**Crystals of the Cu3Au type compared by density and lattice parameter a**

Calculated values only: density and lattice parameter a of 9 crystals of the Cu3Au type, obtained with VASP at the LDA level. No calculation lies behind the mean atomic mass. It is fixed by the composition in the formula.

```
crystal	density (g/cm³)	a (Å)	mean atomic mass (u)
Ti3Nb	6.00	4.029	59.13
Cu3Pd	10.43	3.616	74.26
Cu3Sb	9.42	3.804	78.10
RbAg3	7.93	4.408	102.27
In3As	7.55	4.518	104.85
PtMo3	13.46	3.906	120.73
ZrOs3	18.17	3.925	165.48
HfRe3	19.65	3.963	184.28
Pt3Ir	22.14	3.878	194.37
```

The density ranges from 6.00 g/cm³ for Ti3Nb to 22.14 g/cm³ for Pt3Ir. The mean atomic mass mostly follows the density: the higher the one, the higher the other, with some exceptions. Compare Cu3Pd with In3As. The density of Cu3Pd is 10.43 g/cm³, that of In3As 7.55 g/cm³, and yet the mean atomic mass of Cu3Pd (74.26 u) is lower than that of In3As (104.85 u). Volume per atom of In3As is 23.1 Å³, against 11.8 Å³ for Cu3Pd. That is why In3As is the less dense of the two even with heavier atoms. Density is mean atomic mass over volume per atom. Densities from LDA are usually slightly too high, because its volumes are slightly smaller than measured.